Films with (010) faces: ionisation energy, electron affinity and minimum direct gap from calculations

For 14 films with (010) faces we calculated the ionisation energy, electron affinity and minimum direct gap with PBE in SIESTA, and the table collects the results. The geometry of each crystal comes from an earlier relaxation with r2SCAN.

```
crystal	crystal structure	film	ionisation energy (eV)	electron affinity (eV)	minimum direct gap (eV)
HfSiO4(010)	Cmmm	13.1 Å	7.105	5.5	1.597
HfSnO4(010)	P2_1/c	4.8 Å	7.570	5.2	2.408
InCuSeS(010)	Cc	8.0 Å	4.968	4.1	0.886
Cd2HgSeS2(010)	Cm	6.2 Å	5.668	4.1	1.606
AlGaIn4As6(010)	Cm	12.6 Å	4.756	3.9	0.825
AlGaO3(010)	Cc	5.6 Å	6.975	3.8	3.217
SiSn(010)	Imm2	11.1 Å, H-capped	4.564	3.7	0.833
AlBN2(010)	Cm	4.0 Å	4.750	3.7	1.048
BaSe2(010)	C2/c	9.6 Å	4.109	3.2	0.975
Ca2PbO4(010)	Pbam	4.9 Å	4.617	2.8	1.897
YSc2In2N5(010)	Imm2	9.2 Å	3.715	2.7	1.025
Sc2InN3(010)	Immm	4.6 Å	3.882	2.4	1.627
Ba2TaBiO6(010)	C2/m	6.1 Å	4.874	1.8	3.119
BaSnS2(010)	P2_1/c	18.7 Å	3.580	1.7	1.981
```

Roughly speaking, the crystals that have the higher ionisation energy are also the ones with the larger electron affinity, though there are exceptions. Ba2TaBiO6(010) and SiSn(010) go against the trend. Ba2TaBiO6(010) has the higher ionisation energy of the two (4.874 eV versus 4.564 eV), but its electron affinity of 1.8 eV is smaller than the 3.7 eV we get for SiSn(010). The ionisation energy spans from 3.580 eV for BaSnS2(010) up to 7.570 eV for HfSnO4(010). For HfSiO4(010) and AlGaO3(010) the ionisation energy is almost equal, 7.105 eV versus 6.975 eV. The electron affinity is not: 5.5 eV versus 3.8 eV. A quick split helps here: the 5 crystals that contain oxygen come to 6.228 eV in mean ionisation energy, the others to 4.444 eV.